Table of density of states near the Fermi level, work function and mean nearest-neighbour distance: films with (110) faces

Listed below are 11 films with (110) faces together with their density of states near the Fermi level, work function and mean nearest-neighbour distance. The values come from PBEsol calculations performed in VASP.

```
crystal              crystal structure                     film  DOS within 0.2 eV of the Fermi level (states/eV per atom)  work function (eV)  mean nearest-neighbour distance (Å)
CoNiSiGe(110)                     Pmm2                    4.4 Å                                                        0.9                 4.9                                2.329
CoNiPd(110)                       I4mm                    5.5 Å                                                        1.4                 4.9                                2.424
CoCuAg2(110)                      P4mm                    7.7 Å                                                        0.8                 4.5                                2.482
CoPt(110)                            –   8 Å, Co at the surface                                                        1.5                 5.2                                2.534
WMo3(110)                       P4/mmm                    6.7 Å                                                        1.0                 4.8                                2.652
CoAg2Sn(110)                     F-43m                    6.7 Å                                                        1.0                 4.6                                2.687
Sc3Ta3AlGa3In2(110)                  –   7 Å, In at the surface                                                        0.9                 4.2                                2.735
MgIn2Pd3(110)                        –  14 Å, Mg at the surface                                                        0.4                 4.4                                2.755
Ta(110)                            bcc                   11.6 Å                                                        1.3                 4.9                                2.779
LiIn4Au(110)                         –   9 Å, Li at the surface                                                        0.5                 3.7                                2.860
LiPb(110)                            –  10 Å, Pb at the surface                                                        0.5                 4.1                                2.975
```

The mean nearest-neighbour distances range from 2.329 Å for CoNiSiGe(110) to 2.975 Å for LiPb(110). Taken as a whole, the entries with a larger mean nearest-neighbour distance show a smaller work function in most cases. The trend does not hold for Ta(110) and CoCuAg2(110). Although the mean nearest-neighbour distance of Ta(110) is larger (2.779 Å compared with 2.482 Å), its work function of 4.9 eV is larger than the 4.5 eV of CoCuAg2(110). A second departure is seen for CoPt(110) relative to CoNiSiGe(110): the mean nearest-neighbour distance of CoPt(110) is larger, 2.534 Å versus 2.329 Å, whereas its work function is larger, 5.2 eV versus 4.9 eV.